Films that contain aluminium compared by ionisation energy and minimum direct gap

The table lists the ionisation energy and minimum direct gap of 12 films that contain aluminium. All values were calculated with PW91 in SIESTA. The crystal structures were relaxed with PBE beforehand.

```
crystal,crystal structure,film,ionisation energy (eV),minimum direct gap (eV)
Sc3AlN4(11-20),R-3m,7.8 Å,3.15,0.3
Al3Ga2Sb3As2(010),Cm,6.4 Å,4.88,0.5
AlGaAsN(11-20),P3m1,5.4 Å,5.05,0.9
Al2BAs3(11-20),P3m1,7.7 Å,5.12,1.0
Al2PN(11-20),P3m1,8.7 Å,4.94,1.1
AlGa2SbP2(11-20),P3m1,8.1 Å,4.92,1.3
AlP(110),zinc blende,11.7 Å,5.61,1.7
Li3Al2GaO6(10-10),P31m,9.3 Å,5.94,2.0
Al3GaInAs5(11-20),R3m,4.1 Å,5.41,2.0
LiAlO2(001),P4_12_12,4.7 Å,6.15,3.5
LaAlO3(100),I4/mcm,8.1 Å,6.09,3.8
KAlF4(100),I-4m2,11.0 Å,8.78,6.1
```

Minimum direct gap and ionisation energy mostly rise together. A larger minimum direct gap usually comes with a higher ionisation energy. An exception is AlGa2SbP2(11-20). Its minimum direct gap of 1.3 eV is larger than the 0.9 eV of AlGaAsN(11-20). Its ionisation energy of 4.92 eV is lower than the 5.05 eV of AlGaAsN(11-20).

The 3 crystals that contain nitrogen have a mean ionisation energy of 4.38 eV. The others have a mean of 5.88 eV. KAlF4(100) has the highest ionisation energy, 8.78 eV. Sc3AlN4(11-20) has the lowest ionisation energy, 3.15 eV.